### Calculated formation energy, maximum zone-centre phonon frequency without LO shift, longitudinal speed of sound and elastic constant C12 of crystals of four elements

Calculations with SevenNet-l3i5 in SevenNet yield the formation energy, maximum zone-centre phonon frequency without LO shift, longitudinal speed of sound and elastic constant C12 of 18 crystals of four elements, which the table collects.

```
crystal,structure,formation energy (eV/atom),"max. phonon at Γ, no LO shift (cm⁻¹)",longitudinal speed of sound (km/s),C12 (GPa)
TaNb2Ru2W,P4mm,-0.1651,168,4.347,201.8
Cd2SiSnP4,I-4,-0.1815,424,4.555,47.3
Ga2InSbAs2,P3m1,-0.2247,229,3.716,29.8
GaHgSbSe,R3m,-0.2446,195,2.898,23.0
TiCr4CN4,P3m1,-0.5807,813,9.225,265.8
Mg2GeSnS6,R3,-0.6710,332,5.340,59.6
ZnCdCu2O4,P4/mmm,-0.6838,562,5.613,140.8
Mg4Hg2TeSe5,P3m1,-0.8454,271,3.528,34.6
KRu2BiO6,P4/mmm,-1.0251,593,5.785,124.6
KGdRu2O6,P4/mmm,-1.6063,620,6.211,103.0
CaSnBi2O6,R-3,-1.7183,586,4.224,66.2
Ca2LaRuO6,R-3,-2.3678,659,6.238,100.1
Mg3AlInO6,R3m,-2.4955,691,7.170,104.2
Na2TaNbO6,P4/m,-2.5257,850,6.813,69.5
Na2TaNbO6,R-3,-2.5293,888,5.998,69.0
MgZnAl4O8,F-43m,-2.8091,739,8.893,148.8
BaHfAl2O6,P4/mmm,-2.8478,954,6.730,167.0
Ba2ZrNbO6,Fm-3m,-2.9806,708,6.377,91.4
```

As a tendency, the longitudinal speed of sound is higher in those crystals whose elastic constant C12 is higher. TaNb2Ru2W and Na2TaNbO6 (P4/m) depart from this pattern. The elastic constant C12 is higher for TaNb2Ru2W (201.8 GPa) than for Na2TaNbO6 (P4/m) (69.5 GPa), yet the longitudinal speed of sound of TaNb2Ru2W, at 4.347 km/s, is lower than the 6.813 km/s found for Na2TaNbO6 (P4/m). No crystal here exceeds TiCr4CN4 in elastic constant C12, and none falls below GaHgSbSe.